The following table gives Young's modulus, elastic constant C13 and elastic constant C44 for 15 crystals of space group R3m that contain arsenic. The values were obtained with GFN1-xTB, as implemented in tblite.

| crystal | Young's modulus (GPa) | C13 (GPa) | C44 (GPa) |
|---|---|---|---|
| B4SbAsP2 | 276 | 58 | 101.24 |
| Al4AsP3 | 91 | 37 | 30.89 |
| Ga7As2P5 | 90 | 35 | 31.66 |
| Ga4BAs5 | 83 | 38 | 29.51 |
| Al4AsP2N | 82 | 40 | 25.93 |
| Al8As5P3 | 82 | 39 | 26.95 |
| Ga2In3AsP4 | 77 | 44 | 26.70 |
| Al2Ga2SbAs3 | 68 | 36 | 22.34 |
| Al5B2As5P2 | 65 | 51 | 12.61 |
| Ga5In2As7 | 64 | 37 | 20.67 |
| AlGa3TlAs5 | 59 | 29 | 19.09 |
| GaIn4As2P3 | 58 | 44 | 19.30 |
| In5As3P2 | 48 | 42 | 14.78 |
| AlIn2As2P5 | 46 | 11 | 26.67 |
| In4AsP2N | 44 | 42 | 8.87 |

The Young's modulus ranges from 44 GPa for In4AsP2N to 276 GPa for B4SbAsP2. As a tendency, the elastic constant C44 is higher for the crystals with a higher Young's modulus. Al5B2As5P2 does not follow this tendency: its Young's modulus is higher than that of AlIn2As2P5 (65 GPa compared with 46 GPa), yet its elastic constant C44 is lower (12.61 GPa compared with 26.67 GPa).